This table gives band gap and mean nearest-neighbour distance for 16 crystals that contain selenium. Calculations done in the unnamed plane-wave code at the HSE06+D3(BJ) level. Mean atomic mass is not a calculated result. It follows from the formula.

```json
[
  {"crystal": "Zn2SiGeSe6 (R3)", "band gap (eV)": 1.02, "mean atomic mass (u)": 71, "mean nearest-neighbour distance (Å)": 2.39},
  {"crystal": "Ga4SeS3 (Cm)", "band gap (eV)": 2.03, "mean atomic mass (u)": 57, "mean nearest-neighbour distance (Å)": 2.33},
  {"crystal": "SeCO (R3m)", "band gap (eV)": 5.10, "mean atomic mass (u)": 36, "mean nearest-neighbour distance (Å)": 1.33},
  {"crystal": "La2SeCl2F2 (R-3m)", "band gap (eV)": 3.66, "mean atomic mass (u)": 67, "mean nearest-neighbour distance (Å)": 2.67},
  {"crystal": "SeO2 (Aea2)", "band gap (eV)": 2.70, "mean atomic mass (u)": 37, "mean nearest-neighbour distance (Å)": 1.61},
  {"crystal": "PdSe2 (Pnnm)", "band gap (eV)": 0.00, "mean atomic mass (u)": 88, "mean nearest-neighbour distance (Å)": 2.39},
  {"crystal": "ZnSiSe3 (R-3)", "band gap (eV)": 1.52, "mean atomic mass (u)": 66, "mean nearest-neighbour distance (Å)": 2.38},
  {"crystal": "PdSe2 (Fd-3m)", "band gap (eV)": 0.26, "mean atomic mass (u)": 88, "mean nearest-neighbour distance (Å)": 2.47},
  {"crystal": "Ga2Se2S3 (C2/m)", "band gap (eV)": 1.64, "mean atomic mass (u)": 56, "mean nearest-neighbour distance (Å)": 2.34},
  {"crystal": "ZnGeSe3 (R-3)", "band gap (eV)": 0.63, "mean atomic mass (u)": 75, "mean nearest-neighbour distance (Å)": 2.40},
  {"crystal": "GaSe (C2/m)", "band gap (eV)": 2.10, "mean atomic mass (u)": 74, "mean nearest-neighbour distance (Å)": 2.43},
  {"crystal": "H3SeC4 (P2_1/c)", "band gap (eV)": 3.16, "mean atomic mass (u)": 16, "mean nearest-neighbour distance (Å)": 1.21},
  {"crystal": "Hf3SeS5 (R3)", "band gap (eV)": 1.45, "mean atomic mass (u)": 86, "mean nearest-neighbour distance (Å)": 2.54},
  {"crystal": "SeC2S2N2 (Pnma)", "band gap (eV)": 3.31, "mean atomic mass (u)": 28, "mean nearest-neighbour distance (Å)": 1.46},
  {"crystal": "Ga4Te3Se (Pm)", "band gap (eV)": 0.72, "mean atomic mass (u)": 93, "mean nearest-neighbour distance (Å)": 2.51},
  {"crystal": "GaSe (R3m)", "band gap (eV)": 1.70, "mean atomic mass (u)": 74, "mean nearest-neighbour distance (Å)": 2.44}
]
```

SeCO has the largest band gap in the table, 5.10 eV. PdSe2 (Pnnm) has the smallest, 0.00 eV. Crystals with a higher mean atomic mass mostly have a smaller band gap. Not without exceptions.

One case that does not fit: GaSe (C2/m) against ZnSiSe3. The mean atomic mass of GaSe (C2/m) is higher (74 u against 66 u). Its band gap is larger (2.10 eV against 1.52 eV). Another exception: La2SeCl2F2 against SeO2. The mean atomic mass of La2SeCl2F2 is higher, 67 u against 37 u. Its band gap is still larger, 3.66 eV against 2.70 eV.